The table below lists the work function, density of states near the Fermi level and surface energy of 8 films with (001) faces that contain silicon, all calculated with PBE in VASP.

```json
[
  {"crystal": "CoNi2Si6(001)", "crystal structure": "Immm", "film": "17.1 Å", "work function (eV)": 4.7, "DOS within 0.2 eV of the Fermi level (states/eV per atom)": 0.2, "surface energy (J/m²)": 1.3},
  {"crystal": "PdPtSi2(001)", "crystal structure": "P2_1/m", "film": "18.2 Å", "work function (eV)": 4.7, "DOS within 0.2 eV of the Fermi level (states/eV per atom)": 0.4, "surface energy (J/m²)": 1.5},
  {"crystal": "RhSi(001)", "crystal structure": "P2_1/c", "film": "10.2 Å", "work function (eV)": 4.6, "DOS within 0.2 eV of the Fermi level (states/eV per atom)": 0.3, "surface energy (J/m²)": 1.5},
  {"crystal": "NiPdSi2(001)", "crystal structure": "P2_1/m", "film": "5.9 Å", "work function (eV)": 4.6, "DOS within 0.2 eV of the Fermi level (states/eV per atom)": 0.5, "surface energy (J/m²)": 1.6},
  {"crystal": "Pd2SiGe(001)", "crystal structure": "P2_1", "film": "10.7 Å", "work function (eV)": 4.4, "DOS within 0.2 eV of the Fermi level (states/eV per atom)": 0.3, "surface energy (J/m²)": 0.6},
  {"crystal": "NbW2Si6(001)", "crystal structure": "C2/m", "film": "9.0 Å", "work function (eV)": 4.2, "DOS within 0.2 eV of the Fermi level (states/eV per atom)": 0.5, "surface energy (J/m²)": 2.5},
  {"crystal": "NbPdSi(001)", "crystal structure": "Pnma", "film": "11.2 Å", "work function (eV)": 4.2, "DOS within 0.2 eV of the Fermi level (states/eV per atom)": 0.7, "surface energy (J/m²)": 2.2},
  {"crystal": "Ti2MoSi6(001)", "crystal structure": "C222", "film": "6.5 Å", "work function (eV)": 3.7, "DOS within 0.2 eV of the Fermi level (states/eV per atom)": 0.9, "surface energy (J/m²)": 1.9}
]
```

There is a tendency for a higher density of states near the Fermi level to go with a higher surface energy. It is a tendency, not a strict rule. The tendency does not hold for Ti2MoSi6(001) and NbW2Si6(001). Although Ti2MoSi6(001) has a higher density of states near the Fermi level (0.9 states/eV per atom against 0.5 states/eV per atom), its surface energy (1.9 J/m²) is lower than that of NbW2Si6(001) (2.5 J/m²). Of the crystals in the table, NbW2Si6(001) has the highest surface energy (2.5 J/m²) and Pd2SiGe(001) the lowest surface energy (0.6 J/m²).